Here I collect 12 bismuth-doped crystals together with their change in volume per atom, substitution energy and distance to the site's neighbours. All values come from my own PBEsol calculations in VASP 6.6.1.

| crystal | crystal structure | defect | change in volume (%) | substitution energy (eV) | mean distance to neighbours (Å) |
|---|---|---|---|---|---|
| Pb4Se3S | R-3m | Bi-doped, cell of 32 atoms | 0.6 | 2.088 | 3.1087 |
| CaLiSb | P4/nmm | Bi-doped, +1% biaxial strain in the (001) plane, cell of 24 atoms | 0.5 | 0.354 | 3.0860 |
| ScAuSn | half-Heusler | Bi-doped, cell of 24 atoms | 1.1 | 0.920 | 2.8618 |
| Cd4Se3S | P3m1 | Bi-doped, cell of 32 atoms | 1.6 | 2.400 | 2.8133 |
| RbGaSbH | P3m1 | Bi-doped, cell of 36 atoms | 0.6 | 0.281 | 2.7478 |
| Ge7Sn | P3m1 | Bi-doped, cell of 32 atoms | 1.0 | 0.823 | 2.7161 |
| Si | diamond | Bi-doped, cell of 32 atoms | 2.0 | 1.483 | 2.6419 |
| Si7Ge | P3m1 | Bi-doped, cell of 32 atoms | 1.9 | 1.568 | 2.6209 |
| CoSbS | Pmn2_1 | Bi-doped, cell of 24 atoms | 0.9 | 0.613 | 2.5551 |
| HfTi3C3N | R3m | Bi-doped, cell of 32 atoms | 2.6 | 8.099 | 2.3685 |
| MgO2 | Pa-3 | Bi-doped, cell of 48 atoms | 3.9 | 4.865 | 2.3441 |
| IrO2 | P4_2/mnm | Bi-doped, cell of 24 atoms | 4.8 | 0.635 | 2.1582 |

The change in volume per atom ranges from 0.5 % for Bi-doped CaLiSb up to 4.8 % for Bi-doped IrO2. On the whole, crystals with a larger change in volume per atom have a smaller distance to the site's neighbours, though the rule is not strict. Not every pair fits. For Bi-doped Cd4Se3S and Bi-doped CoSbS the change in volume per atom is 1.6 % and 0.9 %, the distance to the site's neighbours 2.8133 Å and 2.5551 Å, so Bi-doped Cd4Se3S has the larger distance to the site's neighbours in spite of its larger change in volume per atom. Bi-doped ScAuSn and Bi-doped RbGaSbH break the tendency too. I get a larger change in volume per atom for Bi-doped ScAuSn (1.1 %, compared with 0.6 % for Bi-doped RbGaSbH), but the distance to the site's neighbours of Bi-doped ScAuSn is larger, at 2.8618 Å compared with 2.7478 Å. Among the 3 crystals that contain antimony, the change in volume per atom averages 0.7 %. Among the others it averages 2.2 %. I treat all defects as neutral, with energies referred to atoms exchanged with the pure elements.